## Point defects in crystals that contain lanthanum: change in volume per atom, substitution energy and distance to the site's neighbours

This screening covers 7 point defects in crystals that contain lanthanum. For each crystal, the change in volume per atom, substitution energy and distance to the site's neighbours were computed at the PBE level using VASP.

```
crystal	crystal structure	defect	change in volume (%)	substitution energy (eV)	mean distance to neighbours (Å)
La2AgIrSb2	R3m	Pb-doped, cell of 24 atoms	3.2	1.600	3.27
La4Y2O9	P3m1	Ba-doped, cell of 45 atoms	1.2	4.213	2.55
La2SnS5	Pbam	Bi-doped, cell of 32 atoms	1.0	0.713	2.78
LaZn	CsCl type	Li-doped, cell of 32 atoms	0.5	0.679	3.33
LaFe2BiO6	R3	Co-doped, cell of 30 atoms	-0.8	1.206	2.05
LaNdH6	R-3m	Y-doped, cell of 32 atoms	-1.3	0.102	2.27
Li6LaYBi4	P2/m	Se-doped, cell of 24 atoms	-2.7	-1.214	3.09
```

Crystals with a higher substitution energy tend to have a larger change in volume per atom. The trend is not strict. The trend does not hold for Ba-doped La4Y2O9 and Pb-doped La2AgIrSb2. Ba-doped La4Y2O9 has a higher substitution energy than Pb-doped La2AgIrSb2 (4.213 eV and 1.600 eV). Its change in volume per atom of 1.2 % is still smaller than the 3.2 % of Pb-doped La2AgIrSb2. The substitution energy of Ba-doped La4Y2O9 is the highest in this set, at 4.213 eV. At the other end, Se-doped Li6LaYBi4 has a substitution energy of −1.214 eV. Each defect is neutral. The energies are computed with the pure elements as the source and sink of exchanged atoms.